This table gives calculated values of the electron affinity, minimum direct gap and surface energy for 12 films with (101) faces. The calculations used HSE06 and were carried out in the unnamed code.

```
crystal         crystal structure    film  electron affinity (eV)  minimum direct gap (eV)  surface energy (J/m²)
BiVO4(101)                 I4_1/a   4.7 Å                   2.968                      4.6                    0.1
TiO2(101)                I4_1/amd   7.0 Å                   4.229                      4.9                    0.5
SrAlGaSe4(101)             P4/nbm   7.2 Å                   3.372                      2.9                    0.6
GeO2(101)                P4_12_12   8.2 Å                   4.486                      5.3                    0.6
Ba3Lu2O6(101)              I4/mmm   8.4 Å                   1.144                      3.9                    0.7
ScVO4(101)                 I4_1/a  13.2 Å                   3.337                      4.3                    0.7
LaNbO4(101)                I4_1/a   9.7 Å                   0.900                      5.4                    0.9
Sr3Al2O6(101)              I4/mmm   3.7 Å                   1.827                      4.2                    0.9
HfGeO4(101)                I4_1/a   4.4 Å                   2.904                      5.3                    1.1
HfO2(101)                P4_2/nmc  14.6 Å                   1.837                      6.0                    1.2
BeO(101)                 P4_2/mnm  11.6 Å                   1.181                      7.2                    1.7
SiO2(101)                  rutile   9.0 Å                   2.042                      6.1                    2.0
```

A higher surface energy is, for the most part, accompanied by a larger minimum direct gap. A counterexample is provided by Sr3Al2O6(101) and GeO2(101). With a surface energy of 0.9 J/m², Sr3Al2O6(101) exceeds the 0.6 J/m² of GeO2(101) in this respect, yet its minimum direct gap is smaller: 4.2 eV, as opposed to 5.3 eV for GeO2(101). A further exception is found for Ba3Lu2O6(101) and TiO2(101): Ba3Lu2O6(101) has the higher surface energy of the two (0.7 J/m² against 0.5 J/m²), yet its minimum direct gap of 3.9 eV is smaller than that of TiO2(101) (4.9 eV).